**Transverse speed of sound, elastic constant C44, elastic constant C33 and formation energy of crystals that contain tin**

This table covers 8 crystals that contain tin. It shows transverse speed of sound, elastic constant C44, elastic constant C33 and formation energy. Each value is a PBEsol result from VASP 6.6.1.

| crystal | structure | transverse speed of sound (km/s) | C44 (GPa) | C33 (GPa) | formation energy (eV/atom) |
|---|---|---|---|---|---|
| CaCu2SnSe4 | I-42m | 1.4 | 9.2 | 56 | −0.61 |
| Sn4PbSe5 | I4/mmm | 2.2 | 17.1 | 145 | −0.47 |
| SnPb4Se5 | I4/mmm | 1.9 | 17.2 | 139 | −0.52 |
| SnPb4Se2S3 | I4/mmm | 2.0 | 17.3 | 144 | −0.51 |
| MgSn2Br6 | P-31m | 1.6 | 18.3 | 44 | −1.09 |
| SiSn3 | P-4m2 | 2.3 | 33.1 | 77 | 0.10 |
| SrHf2SnO6 | P4/mmm | 3.4 | 71.1 | 367 | −3.00 |
| GeSnO4 | P-42_1m | 4.0 | 105.1 | 465 | −1.75 |

Compare the two ends. GeSnO4 shows the highest elastic constant C44, 105.1 GPa. CaCu2SnSe4 shows the lowest elastic constant C44, 9.2 GPa. As a rule, a higher transverse speed of sound goes with a higher elastic constant C44. Some crystals may not follow it. Take Sn4PbSe5 and MgSn2Br6. Sn4PbSe5 has the higher transverse speed of sound, 2.2 km/s against 1.6 km/s. But its elastic constant C44 is lower, 17.1 GPa against 18.3 GPa. A mean elastic constant C44 of 15.2 GPa holds for the 4 crystals that contain selenium. The remaining crystals average 56.9 GPa.